Exercise: comparing volume per atom, density and band gap across crystals that contain hafnium

We start from a table of 11 crystals that contain hafnium. The columns give the volume per atom, density and band gap, which were obtained from vdW-DF3-opt2 calculations run in Quantum ESPRESSO 7.5. Unlike the other columns, the mean atomic mass was not calculated with the method above but worked out from the formula.

\begin{tabular}{lrrrr}
\hline
crystal & volume per atom (Å³) & density (g/cm³) & band gap (eV) & mean atomic mass (u) \\
\hline
HfSi5N8 (I-4) & 10.607 & 4.819 & 3.4 & 30.8 \\
ZrHfO4 (P-4m2) & 11.180 & 8.261 & 4.3 & 55.6 \\
ZrHfO4 (Pc) & 11.214 & 8.236 & 3.9 & 55.6 \\
Hf4CN3 (Cmmm) & 11.704 & 13.620 & 0.0 & 96.0 \\
HfSiC2 (Pmc2\_1) & 12.731 & 7.519 & 0.3 & 57.6 \\
HfMoSi (Fmmm) & 16.062 & 10.425 & 0.0 & 100.8 \\
HfTi3Ge2 (I4mm) & 16.717 & 7.737 & 0.0 & 77.9 \\
ZrHfTa2Si2 (Fmm2) & 17.145 & 11.102 & 0.0 & 114.6 \\
HfS2 (CdI2 type) & 21.867 & 6.141 & 0.9 & 80.9 \\
HfSe2 (P2\_1/c) & 22.785 & 8.173 & 0.5 & 112.1 \\
HfTe2 (CdI2 type) & 29.611 & 8.107 & 0.0 & 144.6 \\
\hline
\end{tabular}

Among the crystals, 3 contain zirconium. Their band gap averages 2.7 eV, and that of the other crystals averages 0.6 eV. Here the two properties run against each other: where the band gap is larger, the mean atomic mass is usually lower. Compare HfSe2 and HfTi3Ge2. HfSe2 has the larger band gap, 0.5 eV against 0.0 eV. But its mean atomic mass, 112.1 u, is higher than the 77.9 u of HfTi3Ge2.